## Crystals that contain hafnium and their density, formation energy and mean nearest-neighbour distance

The table lists the density, formation energy and mean nearest-neighbour distance of 11 crystals that contain hafnium. All values were calculated with r2SCAN in VASP.

\begin{tabular}{lrrrr}
\hline
crystal & structure & density (g/cm³) & formation energy (eV/atom) & mean nearest-neighbour distance (Å) \\
\hline
Hf4SiC3 & P6\_3/mmc & 11.57 & -1.063 & 2.3323 \\
ZrHf2C2N & C2/m & 10.91 & -1.494 & 2.2973 \\
HfGa2 & P6/mmm & 10.27 & -0.377 & 2.5517 \\
Hf5Ge3PbC3 & P3m1 & 9.29 & -0.116 & 2.3472 \\
ZrHfTiRuN4 & Pm & 9.20 & -1.412 & 2.1503 \\
Zr7HfC2N6 & Pm & 7.83 & -1.792 & 2.2809 \\
Hf4SiGeSn2O16 & P-4m2 & 7.52 & -2.895 & 1.8570 \\
HfTi2TaO8 & C2/m & 7.09 & -3.390 & 1.9939 \\
HfZn3SnO7 & I4mm & 6.59 & -1.686 & 1.9826 \\
HfTi7Si8 & Pm & 5.09 & -0.798 & 2.4872 \\
ZrHfTi2S8 & C222 & 3.90 & -1.504 & 2.4395 \\
\hline
\end{tabular}

The formation energy and the mean nearest-neighbour distance tend to rise together. A higher formation energy usually comes with a larger mean nearest-neighbour distance. An exception: Hf4SiC3 has a higher formation energy than ZrHfTi2S8 (-1.063 eV/atom against -1.504 eV/atom). Its mean nearest-neighbour distance is smaller all the same (2.3323 Å against 2.4395 Å). The formation energy is highest for Hf5Ge3PbC3, -0.116 eV/atom, and lowest for HfTi2TaO8, -3.390 eV/atom.